## Point defects in crystals that contain boron and their distance to the site's neighbours, substitution energy and change in volume per atom

Each row of the table is one of 10 point defects in crystals that contain boron. The columns give the distance to the site's neighbours, substitution energy and change in volume per atom. These are results of MACE-MPA-0 calculations in MACE.

| crystal | crystal structure | defect | mean distance to neighbours (Å) | substitution energy (eV) | change in volume (%) |
|---|---|---|---|---|---|
| Ga5BAs6 | Pmm2 | Se-doped, cell of 24 atoms | 2.57 | −0.1 | 0.133 |
| ThOs2B2 | Fddd | La-doped, cell of 30 atoms | 3.03 | 0.4 | 0.184 |
| BC2N | P222_1 | O-doped, −0.8% biaxial strain in the (010) plane, cell of 32 atoms | 1.69 | 0.3 | 0.569 |
| SrHfB2C2 | P-3m1 | N-doped, cell of 24 atoms | 1.83 | 0.7 | 1.273 |
| BP | I-4m2 | Be-doped, +1.5% biaxial strain in the (001) plane, cell of 32 atoms | 2.07 | 0.7 | 1.407 |
| TiB2 | P6/mmm | Sc-doped, cell of 24 atoms | 2.42 | 0.8 | 2.063 |
| InBSbN | R3m | S-doped, cell of 28 atoms | 1.94 | −0.1 | 3.434 |
| ScBO3 | R-3c | Zn-doped, cell of 40 atoms | 1.85 | 4.7 | 3.717 |
| MgAlB4 | Immm | Hg-doped, cell of 24 atoms | 2.56 | 3.4 | 4.743 |
| Mn2AlB2 | Cmmm | Br-doped, cell of 25 atoms | 2.24 | 8.0 | 17.601 |

As a rule, a larger change in volume per atom goes with a higher substitution energy in this table. An exception is S-doped InBSbN. Its change in volume per atom of 3.434 % is larger than the 1.273 % of N-doped SrHfB2C2. Its substitution energy of −0.1 eV is lower than the 0.7 eV of N-doped SrHfB2C2. Defects are treated as neutral. The reference for exchanged atoms is the pure elements.